# Calculated band gap and lattice parameter a: crystals of space group Fmm2 that contain phosphorus

Each row holds one of 12 crystals of space group Fmm2 that contain phosphorus. The columns give band gap and lattice parameter a. The values come from calculations with PBEsol in GPAW.

| crystal | band gap (eV) | a (Å) |
|---|---|---|
| TaNb7P8 | 0.00 | 6.58 |
| Cu5PdAs2P2 | 0.00 | 7.55 |
| TaNbP2 | 0.00 | 6.64 |
| Be6BiAsP2 | 0.00 | 7.28 |
| AlGa3As2P2 | 1.20 | 7.90 |
| Na4PC4N3 | 3.09 | 7.67 |
| GaIn3As2P2 | 0.22 | 8.29 |
| Na3As2PI2 | 1.09 | 8.43 |
| Rb2Ti2Ag2PN3 | 0.45 | 7.64 |
| Al2In2AsP3 | 1.28 | 8.07 |
| CuPd5As2P2 | 0.00 | 7.70 |
| Al4P2TeSe | 0.00 | 6.23 |

At 8.43 Å, Na3As2PI2 has the largest lattice parameter a in the table. At the other end stands Al4P2TeSe, with 6.23 Å. The table shows a tendency. As the band gap grows, the lattice parameter a mostly grows as well. The tendency fails for Na4PC4N3 and GaIn3As2P2. The band gap is 3.09 eV for Na4PC4N3 and 0.22 eV for GaIn3As2P2. The lattice parameter a is 7.67 Å for Na4PC4N3 and 8.29 Å for GaIn3As2P2, so that of Na4PC4N3 is smaller. Split the table by whether the crystals contain arsenic. The 7 that do have a mean lattice parameter a of 7.89 Å. The others have a mean of 6.95 Å.